## Crystals that contain selenium compared by band gaps

Calculations with PW91 in GPAW 26.7.0 supplied the band gaps shown for the 7 crystals that contain selenium in this table. The crystal structures used here had been relaxed beforehand with PBE. The mean atomic mass needs no calculation of this kind, since it is fixed by the formula of each crystal.

```
crystal        structure  mean atomic mass (u)  band gap (eV)
Ge2Sn2Te3Se       P4/mmm                105.56          0.000
ZnHg5Se5S             Pm                124.60          0.000
SrZrAu2Se4          Imm2                111.08          0.000
Mg2Hg2Te3Se         Pmm2                113.95          0.480
ZnBe2Cd4HgSe8         Cm                 85.34          0.646
Zn3Te2Se           I-4m2                 88.39          0.935
Be3CdHgSe5          Imm2                 73.49          1.172
```

On the whole, the mean atomic mass runs against the band gap. Where the band gap is larger, the mean atomic mass is usually lower. Not every pair follows it, however. For Mg2Hg2Te3Se the band gap is 0.480 eV and for Ge2Sn2Te3Se it is 0.000 eV, so Mg2Hg2Te3Se has the larger band gap, but its mean atomic mass of 113.95 u is higher than the 105.56 u found for Ge2Sn2Te3Se.